### Calculated elastic constant C12, lattice parameter a and Poisson's ratio of crystals with the half-Heusler structure

All elastic constant C12, lattice parameter a and Poisson's ratio values for the 12 crystals with the half-Heusler structure below were calculated in UPET at the PET-OMAD-S level.

```
crystal,C12 (GPa),a (Å),Poisson's ratio
AlCuIr,163.52,5.63,0.46
RuWSi,205.40,5.76,0.38
LiGaGe,32.72,5.94,0.22
LiAlGe,33.42,5.96,0.20
MgNiSb,55.81,6.01,0.27
NbRhPb,112.12,6.21,0.36
LiCdAs,32.55,6.23,0.26
LiInGe,28.50,6.29,0.22
LiZnSb,39.66,6.30,0.29
MgCdGe,40.57,6.38,0.31
LiTlGe,31.06,6.42,0.28
CdAgSb,65.44,6.55,0.45
```

The Poisson's ratio ranges from 0.20 for LiAlGe up to 0.46 for AlCuIr. There is a general tendency for the Poisson's ratio to be higher in crystals whose elastic constant C12 is higher. LiAlGe and LiTlGe go against this: LiAlGe has the higher elastic constant C12 of the two (33.42 GPa against 31.06 GPa), yet its Poisson's ratio is lower (0.20 against 0.28).